Using VASP 6.6.1 with vdW-DF-cx, the formation energy and lattice parameter a were calculated for 9 crystals of space group P-3m1. The table shows the results.

\begin{tabular}{lrr}
\hline
crystal & formation energy (eV/atom) & a (Å) \\
\hline
Ti3MoGe2 & -0.54 & 4.460 \\
Ti3Al2Mo & -0.37 & 4.454 \\
LiCrTe2 & -0.48 & 3.999 \\
CrAgTe2 & -0.04 & 4.155 \\
Hf2TiSi3 & -0.55 & 3.786 \\
CrCuTe2 & -0.03 & 4.090 \\
Ti3MoSi2 & -0.61 & 4.400 \\
CrAuTe2 & 0.03 & 4.268 \\
Ti3Cu2Mo & -0.09 & 4.346 \\
\hline
\end{tabular}

No clear connection between formation energy and lattice parameter a appears among the crystals listed. For CrCuTe2 -0.03 eV/atom, CrAgTe2 -0.04 eV/atom, CrAuTe2 0.03 eV/atom, where a single element moves down its group, the formation energy shows no steady trend.

For the formation energy, the extremes are CrAuTe2 at 0.03 eV/atom and Ti3MoSi2 at -0.61 eV/atom. The 4 crystals that contain tellurium have a mean formation energy of -0.13 eV/atom. For the others, the mean is -0.43 eV/atom.